### Results for silicon interstitials in crystals that contain silicon: maximum shift of a host atom and defect formation energy

For each of 9 silicon interstitials in crystals that contain silicon, the table gives the maximum shift of a host atom and defect formation energy as calculated with PET-OMat-S in UPET.

```
crystal  crystal structure                             defect  max. shift of a host atom (Å)  defect formation energy (eV)
PdPtSi2             P2_1/m  Si interstitial, cell of 33 atoms                          0.367                         3.793
Mg2Si         antifluorite  Si interstitial, cell of 25 atoms                          0.051                         1.939
Si3Sn2C               P3m1  Si interstitial, cell of 25 atoms                          1.510                         2.466
ZrSi2N4                 Pm  Si interstitial, cell of 29 atoms                          1.654                         0.223
Si3C                 P-4m2  Si interstitial, cell of 33 atoms                          1.028                         1.986
Si2GeN4             P2_1/m  Si interstitial, cell of 29 atoms                          2.373                         3.639
SiGe                    Cm  Si interstitial, cell of 37 atoms                          0.148                         3.349
Si                I4_1/amd  Si interstitial, cell of 33 atoms                          0.608                         1.459
SiAs2                 Pa-3  Si interstitial, cell of 25 atoms                          1.058                         1.599
```

Across the table, the defect formation energy and the maximum shift of a host atom vary without a clear pattern between them. The defect formation energy is highest for the Si interstitial in PdPtSi2 (3.793 eV) and lowest for the Si interstitial in ZrSi2N4 (0.223 eV). The defects are neutral, and their energies are for atoms exchanged with the pure elements.